The table lists surface energy and band gap for 16 films that contain selenium, calculated with r2SCAN in GPAW 26.7.0.

| crystal | crystal structure | film | surface energy (J/m²) | band gap (eV) |
|---|---|---|---|---|
| Sn3TeSe2(11-20) | P-3m1 | 6.5 Å | 0.470 | 0.0 |
| Zn2BeSeS2(010) | Imm2 | 11.1 Å | 0.575 | 3.2 |
| SnPb2Se3(100) | I4/mmm | 4.3 Å | 0.189 | 1.6 |
| Pb3TeSe2(001) | Immm | 6.6 Å | 0.612 | 0.0 |
| Ca3SeS2(11-20) | P-6m2 | 10.0 Å | 0.870 | 2.5 |
| CaSe(110) | rock salt | 6.2 Å | 0.961 | 1.6 |
| TlSe(101) | I4/mcm | 8.1 Å | 0.372 | 1.2 |
| Cd3TeSeS(100) | Imm2 | 8.7 Å | 0.327 | 1.6 |
| In2TeSe(11-20) | R-3m | 8.5 Å | 0.268 | 0.0 |
| LiGaSe2(110) | I-42d | 8.3 Å | 0.459 | 2.8 |
| ZnSe(10-10) | P6_3mc | 10.4 Å | 0.495 | 1.9 |
| Sn3Te2Se(11-20) | P-3m1 | 6.5 Å | 0.451 | 0.0 |
| Hg2TeSe(11-20) | R3m | 4.6 Å | 0.125 | 1.5 |
| ZrSiSe(100) | P4/nmm | 9.0 Å | 1.694 | 0.0 |
| Pb4TeSeS2(100) | C2/m | 14.1 Å | 0.379 | 1.4 |
| PdSe(11-20) | NiAs type | 7.6 Å | 0.553 | 0.0 |

Of all entries, ZrSiSe(100) reaches the highest surface energy (1.694 J/m²), while Hg2TeSe(11-20) has the lowest (0.125 J/m²). The band gap and the surface energy do not follow each other in any clear way here.